I used SevenNet with SevenNet-0 to calculate the transverse speed of sound and bulk modulus for 11 crystals of space group P-6m2. The table gives the values I obtained.

```
crystal    transverse speed of sound (km/s)  bulk modulus (GPa)
AlGaIn2O6                              3.41              173.46
TiNbAlC                                3.29              145.86
TiW2CN2                                2.56              363.30
NbNi6Mo                                2.46              209.93
Ti2V                                   1.91              113.70
YFePt4                                 1.77              162.42
Zr2V                                   1.77               98.80
Cs2TiPCl                               1.42               20.71
InCu2Sb                                1.41               75.24
Hf2V                                   1.33              105.76
Zr3Hf4Al                               1.16               99.10
```

- Crystals with a higher bulk modulus mostly have a higher transverse speed of sound as well, though this is a tendency and not a strict rule.
- I noticed at least one case that does not fit. With 99.10 GPa, the bulk modulus of Zr3Hf4Al is higher than the 20.71 GPa of Cs2TiPCl, but the transverse speed of sound of Zr3Hf4Al is lower, at 1.16 km/s against 1.42 km/s.
- Of all the crystals in the table, TiW2CN2 has the highest bulk modulus (363.30 GPa) and Cs2TiPCl the lowest (20.71 GPa).
- The crystals Ti2V 113.70 GPa, Zr2V 98.80 GPa, Hf2V 105.76 GPa differ only in one element, which moves down a group. Along this series the bulk modulus does not change in one direction only.